The values in the table were obtained from PBE calculations in GPAW and cover the ionisation energy, effective hole mass, minimum direct gap and electron affinity of 7 single layers.

```
crystal	ionisation energy (eV)	hole mass (mₑ)	minimum direct gap (eV)	electron affinity (eV)
Hf2TiSe2S4	5.78	0.178	0.394	5.39
HfSe2	5.58	0.182	1.491	4.94
Zr3TiS8	6.31	0.234	0.717	5.59
AuBr	5.48	0.546	2.081	3.40
V2Sn3O8	5.65	1.375	2.153	3.49
PbBr2	7.00	2.271	3.151	4.29
PtO2	6.96	2.745	2.143	5.30
```

Crystals with a larger effective hole mass mostly had a larger minimum direct gap as well. Comparing Zr3TiS8 with HfSe2 went against the tendency: the effective hole mass of Zr3TiS8 was larger (0.234 mₑ against 0.182 mₑ), yet its minimum direct gap was smaller (0.717 eV against 1.491 eV). PbBr2 gave the largest minimum direct gap of all the crystals listed (3.151 eV), and Hf2TiSe2S4 gave the smallest minimum direct gap (0.394 eV).